**Table of computed surface energy, ionisation energy and band gap for films that contain gallium**

This table gives calculated values of the surface energy, ionisation energy and band gap for 9 films that contain gallium. The calculations used PBE and were carried out in VASP.

```
crystal             crystal structure    film  surface energy (J/m²)  ionisation energy (eV)  band gap (eV)
AlGa3Bi2As2(010)                   Cm  10.8 Å                  0.373                   4.498            0.4
ScAl3Ga2N6(010)                  C2/m  13.4 Å                  2.555                   4.897            0.4
GaIn2As3(11-20)                  P3m1   6.4 Å                  0.478                   4.955            0.5
Ga2In3As2P3(010)                   Cm   6.2 Å                  0.572                   5.109            0.6
AlGa4Sb5(11-20)                   R3m   8.8 Å                  0.459                   4.594            0.6
Ga6AsP5(100)                       C2  11.8 Å                  0.739                   5.227            1.1
GaInBAs3(11-20)                  P3m1   3.9 Å                  0.197                   5.306            1.5
Al2GaB3P3N3(10-10)               P31m   9.6 Å                  1.225                   5.087            1.6
GaInP2(11-20)                    P3m1   4.0 Å                  0.433                   5.660            1.9
```

The ionisation energy ranges from 4.498 eV for AlGa3Bi2As2(010) to 5.660 eV for GaInP2(11-20). As a rule, though with some deviations, the crystals whose band gap is larger are also those whose ionisation energy is higher. One deviation concerns Al2GaB3P3N3(10-10) and Ga6AsP5(100). The band gap is larger for Al2GaB3P3N3(10-10), at 1.6 eV against 1.1 eV, but the ionisation energy of Al2GaB3P3N3(10-10), 5.087 eV, is lower than that of Ga6AsP5(100), 5.227 eV. The 4 crystals that contain aluminium have a mean ionisation energy of 4.769 eV, while the remaining crystals have a mean of 5.251 eV.